### Calculated densities of states near the Fermi level of crystals of space group R3m

Calculations with r2SCAN in the unnamed plane-wave code were carried out for 11 crystals of space group R3m. The table gives the resulting densities of states near the Fermi level. The geometries were not relaxed in these calculations but taken from an earlier relaxation with PBEsol. The column for mean atomic mass requires no calculation of the kind described above. It is determined by the formula.

| crystal | DOS within 0.2 eV of the Fermi level (states/eV per atom) | mean atomic mass (u) |
|---|---|---|
| NiCu3Pt | 0.63 | 88.88 |
| ZrTi2NbN4 | 0.39 | 41.99 |
| K2Ga3Cd3 | 0.34 | 78.07 |
| HfNbCN | 0.31 | 74.35 |
| HfMo2Si2N5 | 0.31 | 49.66 |
| Ta2Nb2C3 | 0.27 | 83.39 |
| ZrHfCN | 0.23 | 73.93 |
| Si5Ge4C | 0.06 | 44.30 |
| Ga4As2PN | 0.06 | 59.21 |
| Si9C | 0.04 | 26.48 |
| GaInSb2 | 0.01 | 107.02 |

The table does not suggest any clear connection between the density of states near the Fermi level and the mean atomic mass. The density of states near the Fermi level ranges from 0.01 states/eV per atom for GaInSb2 to 0.63 states/eV per atom for NiCu3Pt.